# Calculated density of states near the Fermi level and mean nearest-neighbour distance of crystals of two elements

Using GPAW, the density of states near the Fermi level and mean nearest-neighbour distance were calculated at the PBEsol+D3 level for 17 crystals of two elements, and the values are summarised in the following table.

```
crystal    structure  DOS within 0.2 eV of the Fermi level (states/eV per atom)  mean nearest-neighbour distance (Å)
CaAl2    cubic Laves                                                      0.449                                 2.95
SiC        rock salt                                                      0.138                                 2.02
CuSe        P4_2/mmc                                                      0.324                                 2.37
InTe       rock salt                                                      0.432                                 3.05
BaAl4         I4/mmm                                                      0.267                                 2.82
AlAs       rock salt                                                      0.384                                 2.61
InP        rock salt                                                      0.505                                 2.71
InAs       rock salt                                                      0.540                                 2.80
GaP        rock salt                                                      0.527                                 2.54
GaS        rock salt                                                      0.399                                 2.58
GaTe        P6_3/mmc                                                      0.022                                 2.54
GaS        NiAs type                                                      0.288                                 2.59
AlP        rock salt                                                      0.321                                 2.51
CuS         P4_2/mmc                                                      0.366                                 2.25
GaAs       rock salt                                                      0.535                                 2.64
CuO         P4_2/mmc                                                      0.552                                 1.93
InSe       rock salt                                                      0.462                                 2.88
```

The highest density of states near the Fermi level in the table is that of CuO (0.552 states/eV per atom), and the lowest is that of GaTe (0.022 states/eV per atom). The density of states near the Fermi level gives no useful indication of the mean nearest-neighbour distance for the crystals listed here.